The density of states near the Fermi level and density of 8 crystals of two elements were computed at the AM05 level with SIESTA 5.4.2. The table below collects the results. Unlike the other columns, the mean atomic mass was obtained from the formula alone.

```
crystal              mean atomic mass (u)  DOS within 0.2 eV of the Fermi level (states/eV per atom)  density (g/cm³)
MoSi2 (I4/mmm)                       50.7                                                       0.09              6.4
SrAl4 (I4/mmm)                       39.1                                                       0.26              3.0
Si3C (P-4m2)                         24.1                                                       0.14              2.7
In4C3 (R-3m)                         70.8                                                       0.05              6.9
Ga4In (P4/nbm)                       78.7                                                       0.38              6.3
CaPt2 (cubic Laves)                 143.4                                                       0.69             13.0
Hf2Cu (I4/mmm)                      140.2                                                       0.49             13.0
SrAg5 (P6/mmm)                      104.5                                                       0.40              8.2
```

Crystals with a higher density of states near the Fermi level mostly had a higher mean atomic mass as well. SrAl4 and In4C3 did not follow this tendency. SrAl4 had the higher density of states near the Fermi level of the two (0.26 states/eV per atom against 0.05 states/eV per atom), but its mean atomic mass of 39.1 u was lower than the 70.8 u of In4C3. At 0.69 states/eV per atom, CaPt2 showed the highest density of states near the Fermi level of the table. In4C3 showed the lowest density of states near the Fermi level, at 0.05 states/eV per atom.